### Degree of spin polarisation near the Fermi level and volume per atom of crystals that contain cobalt, as calculated

Let's start with the table. It holds the degree of spin polarisation near the Fermi level and volume per atom of 8 crystals that contain cobalt, all computed with PBE in SIESTA.

```
crystal             degree of spin polarisation (%)  volume per atom (Å³)
Fe3CoPt4 (C2/m)                               42.50                13.945
FeCo3 (Cu3Au type)                            68.44                11.146
FeCoNiPt (P2/m)                               59.80                12.588
FeCo (Cmmm)                                   63.51                11.588
CoRhIr2 (C2/m)                                13.65                13.638
CoNiRu2 (P4/mmm)                              34.12                12.515
CoNi2RuSi4 (Pm)                               29.84                12.592
FeCo3 (C2/m)                                  66.94                11.143
```

Roughly speaking, the crystals with the higher degree of spin polarisation near the Fermi level are the ones with the smaller volume per atom, though there are exceptions. Fe3CoPt4 and CoNi2RuSi4 go against the trend. Fe3CoPt4 has the higher degree of spin polarisation near the Fermi level of the two (42.50 % versus 29.84 %), but its volume per atom of 13.945 Å³ is larger than the 12.592 Å³ we get for CoNi2RuSi4. If you scan the volume per atom column, the top value belongs to Fe3CoPt4 with 13.945 Å³ and the bottom value to FeCo3 (C2/m) with 11.143 Å³.